Table of maximum gap near the Fermi level and distance to the site's neighbours for aluminium-doped crystals

Values of maximum gap near the Fermi level and distance to the site's neighbours for 7 aluminium-doped crystals. They were calculated in GPAW with LDA.

```
crystal    crystal structure                                                               defect  max. gap near the Fermi level (eV)  mean distance to neighbours (Å)
GeSe                       –                                    Al-doped, sheet, cell of 32 atoms                                 0.4                            2.444
SiGe                wurtzite                                           Al-doped, cell of 36 atoms                                 0.3                            2.429
Si2Ge                   P3m1                                           Al-doped, cell of 24 atoms                                 0.3                            2.416
NiSi3P4                I-42m                                           Al-doped, cell of 32 atoms                                 0.2                            2.330
SrLi2GeS4              I-42m  Al-doped, +0.8% biaxial strain in the (001) plane, cell of 32 atoms                                 2.0                            2.232
Si3Ge3N8                  R3                                           Al-doped, cell of 28 atoms                                 3.2                            1.837
BN                         –                                    Al-doped, sheet, cell of 32 atoms                                 3.8                            1.720
```

Distance to the site's neighbours ranges from 1.720 Å for Al-doped BN to 2.444 Å for Al-doped GeSe. A larger distance to the site's neighbours mostly goes with a smaller maximum gap near the Fermi level in this table. An example that breaks the trend is Al-doped GeSe, whose distance to the site's neighbours of 2.444 Å is larger than the 2.330 Å of Al-doped NiSi3P4, but whose maximum gap near the Fermi level of 0.4 eV is larger than the 0.2 eV of Al-doped NiSi3P4.